The table lists the band gaps of 11 crystals that contain lead, calculated with HSE06@PBE in GPAW. Structures: relaxed with PBE before these calculations. The column of mean atomic mass is derived from the formula alone.

\begin{tabular}{lrr}
\hline
crystal & mean atomic mass (u) & band gap (eV) \\
\hline
CsTlPb2F6 (R3) & 86.6 & 4.524 \\
Hf2SiPbO8 (P2) & 60.0 & 3.588 \\
ZrSnPb2O6 (I4mm) & 72.0 & 3.428 \\
ZrSnPb2O6 (Pmm2) & 72.0 & 3.426 \\
YTaPb2O6 (P4/mmm) & 78.0 & 3.221 \\
CsPbI2Cl (Pmmm) & 125.9 & 3.059 \\
Si4GePbN8 (Pm) & 36.0 & 2.692 \\
SrAl4PbTe8 (P422) & 101.7 & 2.057 \\
Cs4CaSn2PbBr12 (I4/mmm) & 98.8 & 1.864 \\
Pb2SeS (Pmmn) & 131.4 & 0.827 \\
Pb2SeS (P4mm) & 131.4 & 0.801 \\
\hline
\end{tabular}

The largest band gap belongs to CsTlPb2F6, at 4.524 eV. The smallest belongs to Pb2SeS (P4mm), at 0.801 eV. Crystals with a larger band gap mostly have a lower mean atomic mass. CsTlPb2F6 and Si4GePbN8 go against this. CsTlPb2F6 has the larger band gap (4.524 eV against 2.692 eV), yet its mean atomic mass is higher: 86.6 u against 36.0 u. The 4 crystals that contain oxygen have a mean band gap of 3.416 eV, the others one of 2.261 eV.